## Calculated change in volume per atom and distance to the site's neighbours of zirconium-doped crystals

Using tblite and GFN1-xTB, we calculated the change in volume per atom and distance to the site's neighbours of 8 zirconium-doped crystals, and the table that follows lists them for each crystal.

| crystal | crystal structure | defect | change in volume (%) | mean distance to neighbours (Å) |
|---|---|---|---|---|
| TiN | rock salt | Zr-doped, cell of 32 atoms | -0.2 | 2.15 |
| Rh | fcc | Zr-doped, cell of 27 atoms | 3.1 | 2.78 |
| Ti | hcp | Zr-doped, cell of 36 atoms | 0.2 | 2.98 |
| Ti2CN | P4/mmm | Zr-doped, cell of 32 atoms | 0.7 | 2.20 |
| RuO2 | P4_2/mnm | Zr-doped, cell of 24 atoms | 1.0 | 2.03 |
| TiC | rock salt | Zr-doped, cell of 32 atoms | 0.9 | 2.24 |
| Nb | bcc | Zr-doped, cell of 32 atoms | 1.0 | 3.01 |
| VC | rock salt | Zr-doped, cell of 32 atoms | 1.5 | 2.20 |

Of all the crystals here, Zr-doped Nb has the largest distance to the site's neighbours (3.01 Å), while Zr-doped RuO2 has the smallest (2.03 Å). A plot of the distance to the site's neighbours against the change in volume per atom would show the points scattered without a clear trend. A mean distance to the site's neighbours of 2.21 Å is found for the 3 crystals that contain carbon, against 2.59 Å for all the others.